Lattice parameter a, density and formation energy of crystals of space group I4/mmm that contain carbon

Given below are lattice parameter a, density and formation energy of 6 crystals of space group I4/mmm that contain carbon, as calculated with LDA using GPAW. Mean atomic masses are taken from the formulas, not from the calculations.

| crystal | a (Å) | density (g/cm³) | formation energy (eV/atom) | mean atomic mass (u) |
|---|---|---|---|---|
| Zr2TaC3 | 3.22 | 9.37 | −0.8868 | 66.6 |
| Zr2HfC3 | 3.26 | 8.94 | −0.9766 | 66.2 |
| Hf2CS2 | 4.29 | 7.45 | −0.8941 | 86.6 |
| Zr2TiC3 | 3.21 | 6.36 | −0.8740 | 44.4 |
| ScZr2C3 | 3.26 | 5.94 | −0.7427 | 43.9 |
| CaC2 | 3.76 | 2.39 | 0.0988 | 21.4 |

Where the density is higher, the formation energy is usually lower. Against this trend, the formation energy of Zr2TaC3 (−0.8868 eV/atom) is higher than that of Zr2HfC3 (−0.9766 eV/atom), even though the density of Zr2TaC3 (9.37 g/cm³) is higher than that of Zr2HfC3 (8.94 g/cm³). The density ranges from 2.39 g/cm³ for CaC2 to 9.37 g/cm³ for Zr2TaC3.